The table lists the densities of states near the Fermi level of 11 crystals of space group P6_3/mmc, calculated with r2SCAN+rVV10 in VASP. Structures: relaxed with r2SCAN prior to these calculations. Mean atomic masses are derived from the formulas, not from the calculations.

| crystal | DOS within 0.2 eV of the Fermi level (states/eV per atom) | mean atomic mass (u) |
|---|---|---|
| Ti3Pb | 1.11 | 88 |
| Mo2AlN | 0.65 | 58 |
| RbCuCl3 | 0.61 | 51 |
| MoAs | 0.45 | 85 |
| Pd2Si | 0.43 | 80 |
| MoN | 0.35 | 55 |
| LuAl3 | 0.33 | 64 |
| NbPbS2 | 0.32 | 91 |
| Zr2AlC | 0.31 | 55 |
| CaCuSb | 0.13 | 75 |
| MgCuSb | 0.11 | 70 |

No clear relation between mean atomic mass and density of states near the Fermi level appears in this table. The density of states near the Fermi level ranges from 0.11 states/eV per atom for MgCuSb to 1.11 states/eV per atom for Ti3Pb.